# Calculated elastic constant C11 and density of crystals of space group R3m

This table summarises the elastic constant C11 and density of 20 crystals of space group R3m. Each value comes from a Stillinger-Weber calculation run in LAMMPS.

| crystal | C11 (GPa) | density (g/cm³) |
|---|---|---|
| CdZnS2 | 139 | 4.5 |
| Zn3CdHgS5 | 134 | 5.1 |
| Zn2TeSe | 134 | 5.5 |
| Zn5Cd2S7 | 132 | 4.4 |
| Zn5Te3Se2 | 123 | 5.5 |
| Zn4CdSe3S2 | 114 | 5.0 |
| Zn3Hg2Se2S3 | 112 | 6.2 |
| Cd7Se3S4 | 109 | 5.2 |
| Cd5TeS4 | 107 | 5.1 |
| Zn3Cd2Te2Se3 | 101 | 5.7 |
| Cd3HgSe3S | 97 | 6.2 |
| Hg5Se4S | 84 | 8.2 |
| HgZnTe2 | 78 | 7.0 |
| Zn3HgTe3Se | 78 | 6.4 |
| Cd4HgTe3Se2 | 78 | 6.3 |
| Hg5TeSe2S2 | 77 | 8.1 |
| Hg5Te2Se2S | 71 | 8.1 |
| Hg5Te4S | 69 | 8.1 |
| Cd3Hg2Te5 | 68 | 6.7 |
| CdHg4Te5 | 65 | 7.6 |

CdZnS2 tops the table for elastic constant C11 with 139 GPa, while CdHg4Te5 comes last with 65 GPa. On the whole, the density tends to fall as the elastic constant C11 rises. Compare Hg5Se4S with Cd3Hg2Te5: the former has the higher elastic constant C11, at 84 GPa against 68 GPa, but its density of 8.2 g/cm³ is higher than the 6.7 g/cm³ of Cd3Hg2Te5. Another such case is Zn2TeSe. Its elastic constant C11 is higher than that of Zn4CdSe3S2 (134 GPa and 114 GPa respectively), yet its density is higher (5.5 g/cm³ as opposed to 5.0 g/cm³).